Calculated Fermi velocity and maximum atomic spin moment of crystals with the rock-salt structure

The table lists the Fermi velocity and maximum atomic spin moment of 7 crystals with the rock-salt structure, calculated with LDA (VWN) in FLEUR. The crystal structures were relaxed beforehand with PBEsol.

| crystal | mean Fermi velocity (×10⁵ m/s) | max. spin moment of an atom (μB) |
|---|---|---|
| NiO | 4.2 | 0.000 |
| CrN | 3.0 | 1.423 |
| FeS | 3.0 | 2.330 |
| CoO | 1.5 | 2.265 |
| TbTe | 0.4 | 5.598 |
| DyP | 0.3 | 4.859 |
| DyAs | 0.2 | 4.816 |

Where the Fermi velocity is higher, the maximum atomic spin moment is usually smaller, although the relation is not strict. Compare TbTe and DyAs: the Fermi velocity is higher for TbTe (0.4 ×10⁵ m/s as opposed to 0.2 ×10⁵ m/s), yet the maximum atomic spin moment of TbTe is larger, at 5.598 μB against 4.816 μB.